Computed mean nearest-neighbour distance and maximum zone-centre phonon frequency without LO shift for a set of crystals of two elements

Using SevenNet at the SevenNet-0 level, we calculated the mean nearest-neighbour distance and maximum zone-centre phonon frequency without LO shift of 16 crystals of two elements. The results are tabulated below. The calculations do not produce the mean atomic mass, which is determined by the formula of each crystal.

```
crystal     structure  mean nearest-neighbour distance (Å)  mean atomic mass (u)  max. phonon at Γ, no LO shift (cm⁻¹)
Ta8C5            R-3m                               2.2048                 116.0                                   672
LaH2         fluorite                               2.4460                  47.0                                   656
Si3Sn          Pmn2_1                               2.4160                  50.7                                   423
Si3Sn           P-4m2                               2.4293                  50.7                                   413
Si5Ge           I-4m2                               2.3761                  35.5                                   399
GaNi3      Cu3Au type                               2.5290                  61.5                                   247
CoCu7           P-6m2                               2.3688                  63.0                                   246
Ge11Sn           P3m1                               2.5097                  76.5                                   205
NaAu2     cubic Laves                               2.9753                 139.0                                   191
V3Fe            Fm-3m                               2.5252                  52.2                                   183
AlAu2          I4/mmm                               2.7600                 140.3                                   168
WMo              Cmme                               2.7125                 139.9                                   162
InRh        CsCl type                               2.8076                 108.9                                   149
FePt           P4/mmm                               2.7003                 125.5                                   139
YCu         CsCl type                               3.0120                  76.2                                   100
Rb2Te    antifluorite                               3.7299                  99.5                                    59
```

Of the crystals listed, Ta8C5 has the highest maximum zone-centre phonon frequency without LO shift (672 cm⁻¹) and Rb2Te the lowest (59 cm⁻¹). There is a broad tendency for a larger mean nearest-neighbour distance to go with a lower maximum zone-centre phonon frequency without LO shift. The tendency does not hold for LaH2 and CoCu7. The mean nearest-neighbour distance is 2.4460 Å for LaH2 and 2.3688 Å for CoCu7, while the maximum zone-centre phonon frequency without LO shift is 656 cm⁻¹ and 246 cm⁻¹ respectively, so the maximum zone-centre phonon frequency without LO shift of LaH2 is higher. The 3 crystals that contain silicon have a mean maximum zone-centre phonon frequency without LO shift of 412 cm⁻¹, compared with 244 cm⁻¹ for the rest.